### Net spin moment per atom and maximum atomic orbital moment for a set of crystals that contain gadolinium

The table below lists the net spin moment per atom and maximum atomic orbital moment of 13 crystals that contain gadolinium. All values were calculated with PBEsol+SOC in VASP 6.6.1. Before these calculations, the structures were relaxed with a different method, PBEsol.

| crystal | structure | net moment per atom (μB) | max. orbital moment of an atom (μB) |
|---|---|---|---|
| Gd2O3 | P-3m1 | 2.78 | 0.016 |
| Gd2BiO2 | I4/mmm | 2.77 | 0.042 |
| Gd2SbO2 | I4/mmm | 2.77 | 0.026 |
| Gd4BiSbO4 | P4/mmm | 2.77 | 0.030 |
| KGdTe2 | R-3m | 1.74 | 0.078 |
| GdScO3 | Pnma | 1.39 | 0.017 |
| GdGaO3 | C2/m | 1.39 | 0.016 |
| GdNbO4 | I4_1/a | 1.16 | 0.015 |
| Gd3YSc4O12 | Pm | 1.04 | 0.017 |
| GdBi2ClO4 | P4/mmm | 0.87 | 0.016 |
| GdGa3O6 | R3 | 0.70 | 0.018 |
| GdMg2Pt9 | R-3m | 0.58 | 0.092 |
| GdY3Sc4O12 | Pm | 0.35 | 0.017 |

Looking at the maximum atomic orbital moment column, the largest value is 0.092 μB for GdMg2Pt9 and the smallest is 0.015 μB for GdNbO4. Sorting the table by net spin moment per atom does not bring the maximum atomic orbital moment into any recognizable order.

Calculations of this kind do not tell us whether all of these crystals can actually be made, and some of them exist only on paper.